Table of crystals that contain gallium with computed band gaps

Here we have 8 crystals that contain gallium. Their band gaps were computed with PBE, using FLEUR. The mean atomic mass in the table is not a calculated result: it follows directly from the chemical formula.

| crystal | structure | band gap (eV) | mean atomic mass (u) |
|---|---|---|---|
| Ga2SbP | P-4m2 | 0.000 | 73.0 |
| GaInN2 | Cm | 0.359 | 53.1 |
| AlGaH6 | Imma | 1.143 | 12.8 |
| Ga4N | Pm-3m | 0.000 | 58.6 |
| AlGa2As3 | I-4m2 | 0.630 | 65.2 |
| GaIr2Sb | P-6m2 | 0.000 | 144.0 |
| ScGa2Au | Heusler | 0.000 | 95.3 |
| Y4AlGaN6 | P-3m1 | 0.735 | 44.7 |

A mean band gap of 0.836 eV holds for the 3 crystals that contain aluminium, while the rest average 0.072 eV. On the whole, a crystal with a higher mean atomic mass usually has a smaller band gap. The tendency does not hold for AlGa2As3 and GaInN2. The mean atomic mass is 65.2 u for AlGa2As3 and 53.1 u for GaInN2, while the band gap is 0.630 eV and 0.359 eV respectively, so the band gap of AlGa2As3 is larger.